**Volume per atom and band gap across a set of crystals of space group Pn-3m that contain oxygen**

Below are the volume per atom and band gap of 6 crystals of space group Pn-3m that contain oxygen. All values were calculated with LDA using Quantum ESPRESSO.

<table>
<tr><th>crystal</th><th>volume per atom (Å³)</th><th>band gap (eV)</th></tr>
<tr><td>Li2O</td><td>11.3</td><td>2.8</td></tr>
<tr><td>Cu2O</td><td>12.1</td><td>0.7</td></tr>
<tr><td>Na3LiO2</td><td>12.2</td><td>2.6</td></tr>
<tr><td>Na2O</td><td>19.9</td><td>0.7</td></tr>
<tr><td>In2O</td><td>20.3</td><td>0.0</td></tr>
<tr><td>Hg2O</td><td>21.5</td><td>0.0</td></tr>
</table>

The volume per atom ranges from 11.3 Å³ for Li2O up to 21.5 Å³ for Hg2O. Where the volume per atom is larger, the band gap is usually smaller. The trend does not hold for Na3LiO2 compared with Cu2O. With 12.2 Å³ against 12.1 Å³, Na3LiO2 has the larger volume per atom, but its band gap of 2.6 eV is larger than that of Cu2O, which is 0.7 eV.